### Crystals that contain bismuth, mean nearest-neighbour distance and formation energy

The table below holds the mean nearest-neighbour distance and formation energy for 11 crystals that contain bismuth. All values are computed with PBE+D3(BJ) in VASP.

```json
[
  {"crystal": "AuBiNF", "structure": "P3m1", "mean nearest-neighbour distance (Å)": 2.2668, "formation energy (eV/atom)": 0.135},
  {"crystal": "Bi4BrCl3O4", "structure": "I4mm", "mean nearest-neighbour distance (Å)": 2.5852, "formation energy (eV/atom)": -1.374},
  {"crystal": "NbBiSe4", "structure": "Pmn2_1", "mean nearest-neighbour distance (Å)": 2.6127, "formation energy (eV/atom)": -0.481},
  {"crystal": "ScCuBi2Se5", "structure": "P3m1", "mean nearest-neighbour distance (Å)": 2.6890, "formation energy (eV/atom)": -0.645},
  {"crystal": "Bi2S2ICl", "structure": "Pmn2_1", "mean nearest-neighbour distance (Å)": 2.7687, "formation energy (eV/atom)": -0.706},
  {"crystal": "BiSbSe4", "structure": "P-6m2", "mean nearest-neighbour distance (Å)": 2.8952, "formation energy (eV/atom)": -0.030},
  {"crystal": "PrBiTe2Cl2", "structure": "P4mm", "mean nearest-neighbour distance (Å)": 2.9241, "formation energy (eV/atom)": -1.272},
  {"crystal": "NbBi2SbBr2", "structure": "P-6m2", "mean nearest-neighbour distance (Å)": 3.0077, "formation energy (eV/atom)": -0.119},
  {"crystal": "BiSbTe3", "structure": "P2_1/m", "mean nearest-neighbour distance (Å)": 3.0343, "formation energy (eV/atom)": -0.176},
  {"crystal": "VBi2SbI2", "structure": "P-6m2", "mean nearest-neighbour distance (Å)": 3.0357, "formation energy (eV/atom)": 0.103},
  {"crystal": "YBiTe3", "structure": "R3m", "mean nearest-neighbour distance (Å)": 3.0361, "formation energy (eV/atom)": -0.804}
]
```

In this table AuBiNF reaches the highest formation energy, 0.135 eV/atom, while Bi4BrCl3O4 has the lowest formation energy, -1.374 eV/atom. The formation energy and the mean nearest-neighbour distance do not follow each other in any clear way here. Of the crystals in the table, 3 contain chlorine. Their mean formation energy is -1.117 eV/atom, while the others average -0.252 eV/atom.

Calculations of this kind do not show whether all of these crystals can be made, and some of them exist only on paper.